# Computed mean nearest-neighbour distance, Young's modulus and Poisson's ratio of crystals of space group Pmm2

Listed here are 10 crystals of space group Pmm2 with their mean nearest-neighbour distance, Young's modulus and Poisson's ratio. These are calculated values, obtained with EAM in LAMMPS, not measurements.

| crystal | mean nearest-neighbour distance (Å) | Young's modulus (GPa) | Poisson's ratio |
|---|---|---|---|
| TiAl3 | 2.8222 | 113 | 0.324 |
| NiAg3 | 2.7896 | 97 | 0.357 |
| CuPtMo2 | 2.7306 | 57 | 0.426 |
| CoCuAg2 | 2.6792 | 93 | 0.378 |
| Fe3CoNi4Pd4 | 2.5828 | 135 | 0.356 |
| TiCu6W | 2.5686 | 100 | 0.334 |
| CoNiPt2 | 2.5198 | 154 | 0.382 |
| Co4NiCu5Pt2 | 2.5058 | 150 | 0.346 |
| FeCo7 | 2.5025 | 163 | 0.350 |
| FeCo2Ni4Cu | 2.4985 | 183 | 0.314 |

As a rule, crystals with a larger mean nearest-neighbour distance have a lower Young's modulus, though the tendency is not strict. Compare TiAl3 with CoCuAg2: the mean nearest-neighbour distance of TiAl3 is larger (2.8222 Å against 2.6792 Å), while its Young's modulus is higher (113 GPa against 93 GPa). This runs against the tendency. Of the crystals listed, TiAl3 has the largest mean nearest-neighbour distance, at 2.8222 Å, and FeCo2Ni4Cu has the smallest mean nearest-neighbour distance, at 2.4985 Å.

Calculations of this kind do not show whether all of these crystals can be made. Some of them exist only on paper.